VASP 6.6.1 was used to compute the maximum atomic spin moment, density, Fermi velocity and mean nearest-neighbour distance of 6 crystals of space group P-3m1 that contain palladium with PBE. The table collects the results.

```json
[
  {"crystal": "Mn2Pd", "max. spin moment of an atom (μB)": 3.5, "density (g/cm³)": 8.10, "mean Fermi velocity (×10⁵ m/s)": 3.02, "mean nearest-neighbour distance (Å)": 2.6928},
  {"crystal": "Fe2Pd", "max. spin moment of an atom (μB)": 2.8, "density (g/cm³)": 9.02, "mean Fermi velocity (×10⁵ m/s)": 2.59, "mean nearest-neighbour distance (Å)": 2.6231},
  {"crystal": "Ni2Pd", "max. spin moment of an atom (μB)": 0.7, "density (g/cm³)": 9.83, "mean Fermi velocity (×10⁵ m/s)": 2.49, "mean nearest-neighbour distance (Å)": 2.5133},
  {"crystal": "Co2Pd", "max. spin moment of an atom (μB)": 1.8, "density (g/cm³)": 9.87, "mean Fermi velocity (×10⁵ m/s)": 3.66, "mean nearest-neighbour distance (Å)": 2.4943},
  {"crystal": "CoPd", "max. spin moment of an atom (μB)": 1.9, "density (g/cm³)": 10.30, "mean Fermi velocity (×10⁵ m/s)": 3.70, "mean nearest-neighbour distance (Å)": 2.5269},
  {"crystal": "FePd2", "max. spin moment of an atom (μB)": 3.0, "density (g/cm³)": 10.30, "mean Fermi velocity (×10⁵ m/s)": 4.21, "mean nearest-neighbour distance (Å)": 2.6351}
]
```

In most cases, the crystal with the larger maximum atomic spin moment also has the larger mean nearest-neighbour distance. Co2Pd and Ni2Pd go against the trend. The maximum atomic spin moment is 1.8 μB for Co2Pd and 0.7 μB for Ni2Pd. But the mean nearest-neighbour distance is 2.4943 Å for Co2Pd and 2.5133 Å for Ni2Pd, so it is smaller for Co2Pd. Mn2Pd has the largest maximum atomic spin moment in the table, at 3.5 μB. Ni2Pd has the smallest, at 0.7 μB.

With PBE, crystals usually end up slightly larger than in measurements. So the densities are slightly too low.